### Computed values of lattice parameter a and density: crystals of space group P-43m that contain antimony

The table lists lattice parameter a and density for 14 crystals of space group P-43m that contain antimony, calculated with MACE-MPA-0+D3(BJ) in MACE 0.3.16. Unlike the other quantities, the mean atomic mass requires no calculation beyond the formula.

```
crystal      mean atomic mass (u)  a (Å)  density (g/cm³)
La4Pt4Bi3Sb                 173.7  6.832             10.9
La4Pt4BiSb3                 159.2  6.773             10.2
Ti4Co4Sb3As                  72.3  5.768              7.5
Ti4Co4SbAs3                  64.5  5.657              7.1
GaIn3Sb4                    112.7  6.424              5.6
Ga3InSb4                    101.4  6.228              5.6
In4Sb3P                     106.9  6.370              5.5
Ga4SbAs3                     78.2  5.784              5.4
AlGa3Sb4                     90.4  6.127              5.2
In4SbP3                      84.2  6.070              5.0
Al4Sb3As                     68.5  6.012              4.2
Al4SbAs3                     56.8  5.768              3.9
Al4SbP3                      40.3  5.602              3.0
Li3SbO4                      25.8  5.339              2.3
```

The lattice parameter a is largest for La4Pt4Bi3Sb (6.832 Å) and smallest for Li3SbO4 (5.339 Å). A higher mean atomic mass mostly goes with a larger lattice parameter a in this set. The tendency does not hold in every case. Compare Ti4Co4Sb3As and Al4Sb3As: the former has the higher mean atomic mass (72.3 u against 68.5 u), but its lattice parameter a is smaller (5.768 Å against 6.012 Å). The 5 crystals that contain arsenic have a mean lattice parameter a of 5.798 Å, the remaining ones a mean of 6.196 Å.